The table lists the mean nearest-neighbour distance, Fermi velocity and formation energy of 10 crystals of two elements. We calculate all values with revPBE in GPAW.

| crystal | structure | mean nearest-neighbour distance (Å) | mean Fermi velocity (×10⁵ m/s) | formation energy (eV/atom) |
|---|---|---|---|---|
| Ga2Pt | antifluorite | 2.62 | 9.7 | -0.583 |
| ScC2 | P6/mmm | 1.90 | 6.3 | 0.392 |
| W2Mo | I4/mmm | 2.76 | 7.1 | -0.003 |
| AlRu | CsCl type | 2.62 | 5.3 | -0.620 |
| Mg2Pt | antifluorite | 2.74 | 9.6 | -0.610 |
| AlNi | P4/mmm | 2.52 | 7.2 | -0.641 |
| YTe | WC type | 3.13 | 2.7 | -1.289 |
| AlFe | CsCl type | 2.51 | 3.0 | -0.285 |
| TiFe | CsCl type | 2.57 | 4.1 | -0.389 |
| Al2Pt | antifluorite | 2.59 | 9.9 | -0.857 |

The formation energy and the Fermi velocity show no clear relation in this table. Al2Pt has the highest Fermi velocity in the table (9.9 ×10⁵ m/s), and YTe has the lowest Fermi velocity (2.7 ×10⁵ m/s). AlRu and Mg2Pt have nearly the same formation energy (-0.620 eV/atom and -0.610 eV/atom) but clearly different Fermi velocity (5.3 ×10⁵ m/s and 9.6 ×10⁵ m/s). Averaged over the 3 crystals that contain platinum, the Fermi velocity is 9.7 ×10⁵ m/s. The other crystals give a mean of 5.1 ×10⁵ m/s.